This table gives band gap and volume per atom for 17 crystals that contain potassium, all values calculated with PBE in VASP.

```
crystal,structure,band gap (eV),volume per atom (Å³)
K2HgSnI6,P4/mmm,0.000,46.05
K2NbBr3Cl3,R3m,0.000,31.36
KSn2,cubic Laves,0.000,32.60
KNa,CsCl type,0.000,53.66
KFeS2,C2/c,0.559,25.04
K2TaVO6,Fm-3m,0.654,12.14
K4ZnAs2,R-3m,0.712,37.58
K4Na4SiGe3As8,C2,0.728,28.93
K2NiO2,I4/mmm,0.865,20.68
KAgSnF6,F-43m,1.672,19.47
RbKCd2Cl6,P4/mmm,1.774,29.25
K2TaNbO6,Fm-3m,1.776,13.06
K2PtCl4,P4/mmm,1.812,30.84
KTaO3,cubic perovskite,2.108,13.08
K2TaNbO6,Imm2,2.127,13.24
K2TiF6,P-3m1,4.795,15.56
KNaF2,R-3m,5.921,16.25
```

Among these crystals the volume per atom is largest for KNa (53.66 Å³) and smallest for K2TaVO6 (12.14 Å³). A larger volume per atom tends to go with a smaller band gap.

K2PtCl4 departs from this: its volume per atom is larger than that of K2TaVO6 (30.84 Å³ against 12.14 Å³), yet its band gap is larger (1.812 eV against 0.654 eV). For the 4 crystals that contain tantalum, the mean volume per atom is 12.88 Å³, against 29.79 Å³ for the others.